Table of net spin moment per atom and band gap for single layers that contain iodine

Here 10 single layers that contain iodine are compared by their net spin moment per atom and band gap, each value calculated with PBE as implemented in Quantum ESPRESSO.

```
crystal,net moment per atom (μB),band gap (eV)
Fe2AsI,1.357,0.000
FeI2,1.333,0.000
CrI3,0.750,1.260
CrI2Cl,0.750,1.194
Cr2I5Cl,0.750,1.190
Cr2ICl5,0.750,1.435
VAsI,0.333,0.000
CrI2,1.333,0.445
MnI2,1.667,1.207
NiI2,0.666,0.341
```

At the top of the range stands MnI2, with a net spin moment per atom of 1.667 μB. At the bottom stands VAsI, with 0.333 μB. For this set, knowing net spin moment per atom tells us little about band gap.